Volume per atom and density of crystals of three elements

For 10 crystals of three elements, we calculate the volume per atom and density with PET-MAD-S 1.6, running the calculations in UPET 0.3.1, and collect the results in the table below.

```
crystal    structure  volume per atom (Å³)  density (g/cm³)
HfSiO4       P-42_1m                10.032             7.46
Si3SnC4         Amm2                11.741             4.44
La2Hf2O7       Fd-3m                14.139             7.97
Al2CuAg          R3m                15.108             6.19
Cd2Cu2N       P4/mmm                15.127             8.03
Nb4WMo3       P4/mmm                16.902            10.36
ZrAlAg          Imma                18.041             6.94
Ga2SeS2           Cc                22.918             4.09
Y2TlP3         P-6m2                23.577             5.58
Li3In2Bi2       C2/m                24.073             6.59
```

The highest density belongs to Nb4WMo3 (10.36 g/cm³) and the lowest to Ga2SeS2 (4.09 g/cm³). The densities scatter without a clear trend when we order the crystals by volume per atom. A crystal's density equals its mean atomic mass over its volume per atom. If the mass is in u and the volume in Å³, a factor of 1.6605 converts the result to g/cm³.